The table lists the formation energy and volume per atom of 15 crystals that contain lead, calculated with r2SCAN+rVV10 in VASP 6.6.1.

```
crystal             formation energy (eV/atom)  volume per atom (Å³)
Pb3Te2Se (P-3m1)                         −0.55                32.447
GePb (zinc blende)                        0.26                31.440
GePb3Se4 (C2/m)                          −0.37                30.116
Ge3PbTe4 (Pm)                            −0.12                29.310
AlPb3 (Cu3Au type)                        0.21                28.175
SnPbSe2 (Amm2)                           −0.55                27.492
BePbS2 (P-6m2)                           −0.66                24.745
YPbPS (P4/mmm)                           −1.28                24.257
Ca3PbO (Pm-3m)                           −1.77                22.616
Ta6SnPb (Pm-3)                            0.05                18.744
GePbC2 (P-6m2)                            1.59                17.684
GePb3C4 (Pmm2)                            0.98                16.858
Si4Ge2PbC3 (Imm2)                         0.25                16.116
CdCuPb2O4 (P4mm)                         −1.04                15.690
GePbC2 (P3m1)                             0.99                15.235
```

No clear trend links the volume per atom to the formation energy among these crystals. Crystals that contain carbon, of which there are 4, have a mean volume per atom of 16.473 Å³. The rest average 25.912 Å³. In terms of volume per atom, Pb3Te2Se comes top with 32.447 Å³ and GePbC2 (P3m1) bottom with 15.235 Å³.